Crystals that contain boron: minimum direct gaps

For 7 crystals that contain boron, the minimum direct gaps were calculated with r2SCAN+rVV10 using VASP 6.6.1, and the results are collected in the table below. The crystal structures used in these calculations had previously been relaxed with rVV10. The mean atomic mass requires no calculation. It is obtained from the formula of each crystal.

\begin{tabular}{lrrr}
\hline
crystal & structure & minimum direct gap (eV) & mean atomic mass (u) \\
\hline
AlGaBN3 & P-3m1 & 1.73 & 24.9 \\
AlBN2 & Pmma & 3.06 & 16.5 \\
AlBN2 & P-6m2 & 2.89 & 16.5 \\
AlB3N4 & P-6m2 & 3.04 & 14.4 \\
AlB3N4 & Amm2 & 3.22 & 14.4 \\
AlB5N6 & P-6m2 & 3.92 & 13.8 \\
BN & P6\_3/mmc & 4.23 & 12.4 \\
\hline
\end{tabular}

- As a general tendency, rather than a rule, the crystals with a higher mean atomic mass are those with a smaller minimum direct gap.
- Compared with AlB3N4 (P-6m2), AlBN2 (Pmma) has the higher mean atomic mass (16.5 u against 14.4 u) and nevertheless the larger minimum direct gap (3.06 eV against 3.04 eV), contrary to the tendency.
- Among these crystals, the minimum direct gap is largest for BN (4.23 eV) and smallest for AlGaBN3 (1.73 eV).